Calculated band gap and effective hole mass of crystals that contain tin

The following table gives band gap and effective hole mass for each of 14 crystals that contain tin, as calculated at the r2SCAN+rVV10 level in VASP. These calculations start from structures that had previously been relaxed with PBE.

```
crystal        structure  band gap (eV)  hole mass (mₑ)
Ge5SnTe4Se2           Cm          0.543             0.2
SnPb4SeS4           I4mm          0.492             0.2
Zr2TiSnS8           C2/c          0.318             0.4
NbAlSn2O6         P4/mmm          0.828             0.4
ZrHfSn2Pb4O12       Amm2          2.722             0.7
TiSnSe4              I-4          0.779             0.7
SiGe2SnS8             C2          1.954             0.9
ZrHfSnO6            P3m1          2.974             1.0
Ca2TiSnO6         P4/mmm          2.185             1.2
Ba3ZrSn2O9        P4/mmm          1.827             1.4
KSn2BiO6            Amm2          1.507             1.6
CdSi2SnO7             C2          3.146             1.8
HfSi2SnO8          I-4m2          3.199             2.3
Mg2Sn3O8          P6_3mc          2.470             3.2
```

Averaged over the 9 crystals that contain oxygen, the effective hole mass is 1.5 mₑ. For the remaining crystals the average is 0.5 mₑ. There is a general tendency for the effective hole mass to be larger in crystals whose band gap is larger. Not every pair follows the rule. For ZrHfSn2Pb4O12 the band gap is 2.722 eV and for KSn2BiO6 it is 1.507 eV, yet the effective hole mass of ZrHfSn2Pb4O12 (0.7 mₑ) is smaller than that of KSn2BiO6 (1.6 mₑ).